Formation energy and volume per atom of crystals of space group Cmc2_1 that contain phosphorus

Below you'll find 14 crystals of space group Cmc2_1 that contain phosphorus with their formation energy and volume per atom. These are calculated values. The method was PBEsol, run in VASP 6.6.1. The mean atomic mass column comes straight from the formula, not from any calculation.

| crystal | formation energy (eV/atom) | volume per atom (Å³) | mean atomic mass (u) |
|---|---|---|---|
| Ba2PbP2 | -0.7688 | 31.2 | 109 |
| In3As2P | -0.1874 | 27.3 | 88 |
| In3AsP2 | -0.1931 | 26.3 | 80 |
| Al3Sb2P | -0.2412 | 25.9 | 59 |
| Al3As2P | -0.4760 | 22.1 | 44 |
| Ga2InP3 | -0.3253 | 21.7 | 58 |
| Ga3AsP2 | -0.3609 | 20.9 | 58 |
| Si2P2O | -0.8129 | 18.0 | 27 |
| Al3P2N | -0.7928 | 16.3 | 26 |
| B3Sb2P | 0.1396 | 15.5 | 51 |
| WP2 | -0.4789 | 14.5 | 82 |
| MoP2 | -0.6268 | 14.4 | 53 |
| Al3PN2 | -1.0838 | 13.0 | 23 |
| B3AsP2 | -0.2801 | 12.2 | 28 |

Crystals with a higher mean atomic mass mostly have a larger volume per atom as well. It is a tendency, not a strict rule. Against this, WP2 has a higher mean atomic mass than Al3As2P (82 u against 44 u). Its volume per atom, 14.5 Å³, is smaller than that of Al3As2P, 22.1 Å³. The largest volume per atom belongs to Ba2PbP2, with 31.2 Å³. The smallest belongs to B3AsP2, with 12.2 Å³.